# Survey of volume per atom, elastic constant C44 and Poisson's ratio in crystals of space group I4mm

Listed below are 18 crystals of space group I4mm with their volume per atom, elastic constant C44 and Poisson's ratio. All values were computed with MACE-MPA-0 using MACE.

```
crystal     volume per atom (Å³)  C44 (GPa)  Poisson's ratio
BaPdSiGe2                  21.67      36.92             0.29
La3YCl4O4                  19.13       6.02             0.37
InCu2Au2Sb                 18.85      18.55             0.39
HfMoGe                     17.46      71.30             0.33
CaRu2AsP                   17.34      28.97             0.27
CoNiPtSi6                  14.21      40.83             0.39
TaVWSi6                    13.59     147.83             0.24
KLi2CuO2                   13.56       7.57             0.34
AlFeMo                     13.20     101.75             0.34
FeCoPt                     13.13     105.93             0.32
NiCuRu                     12.27     114.77             0.31
ZrHf2CN2                   12.04     150.98             0.25
CoNiRu                     12.02     148.62             0.27
ZrHfNbN3                   11.71      80.75             0.32
CoNiCu                     11.31     108.88             0.30
Hf3VCN3                    11.30     138.59             0.25
ZrVMoN3                    10.77      36.25             0.36
HfCrAlN3                    9.91     106.51             0.29
```

The elastic constant C44 hardly separates BaPdSiGe2 (36.92 GPa) from ZrVMoN3 (36.25 GPa). Their Poisson's ratios, 0.29 and 0.36, differ distinctly. The elastic constant C44 and the Poisson's ratio broadly move in opposite directions across the table. Compare AlFeMo and CaRu2AsP. The elastic constant C44 is higher for AlFeMo (101.75 GPa) than for CaRu2AsP (28.97 GPa), while the Poisson's ratio is higher for AlFeMo (0.34) than for CaRu2AsP (0.27).